The table lists elastic constant C11 and density for 13 crystals of two elements, calculated with PBEsol in Quantum ESPRESSO 7.5.

| crystal | C11 (GPa) | density (g/cm³) |
|---|---|---|
| TaN (WC type) | 676 | 15.234 |
| Zn2C (antifluorite) | 315 | 7.033 |
| NbP (WC type) | 280 | 6.606 |
| SiGe (P3m1) | 164 | 3.924 |
| Si5Sn (I-4m2) | 156 | 3.246 |
| AlAg (R-3m) | 150 | 6.907 |
| ZrCu (CsCl type) | 147 | 7.688 |
| CuAg (CsCl type) | 140 | 10.165 |
| PbTe (rock salt) | 126 | 8.347 |
| BaPd2 (cubic Laves) | 121 | 9.363 |
| PdSe (P4_2/mmc) | 113 | 7.161 |
| AlCl3 (R-3c) | 74 | 2.768 |
| LiZn (CsCl type) | 46 | 4.369 |

Elastic constant C11 is highest for TaN (676 GPa) and lowest for LiZn (46 GPa). In this set, density does not follow elastic constant C11 in any clear way.